## Elemental crystals: density and volume per atom

We list 15 elemental crystals in the table below. Each row shows the density and volume per atom of one crystal. These values were computed with PBE+D3(BJ) in VASP.

```
crystal        density (g/cm³)  volume per atom (Å³)
Hg (Cmcm)                 12.8                 25.94
Bi (bcc)                  11.5                 30.07
Pb (P6_3/mmc)             11.3                 30.41
Co (hcp)                   9.3                 10.50
Nb (hcp)                   8.6                 17.91
Sb (hcp)                   7.8                 25.87
In (fcc)                   7.3                 26.01
Ga (P2_1/m)                6.3                 18.26
P (Pm-3m)                  3.7                 13.92
Al (I4/mmm)                2.8                 15.79
Cl (Pm-3m)                 2.6                 22.45
B (P6/mmm)                 2.4                  7.43
Si (diamond)               2.3                 19.90
S (R-3)                    2.3                 23.56
Cl (P1)                    1.2                 48.75
```

Knowing the volume per atom of a crystal here says little about its density. The density of a crystal follows from two quantities. These are the mean atomic mass and the volume per atom. Their ratio, in u per Å³, times 1.6605 gives g/cm³. The volume per atom is almost equal for Hg (25.94 Å³) and In (26.01 Å³). The density is not. It is 12.8 g/cm³ for Hg and 7.3 g/cm³ for In.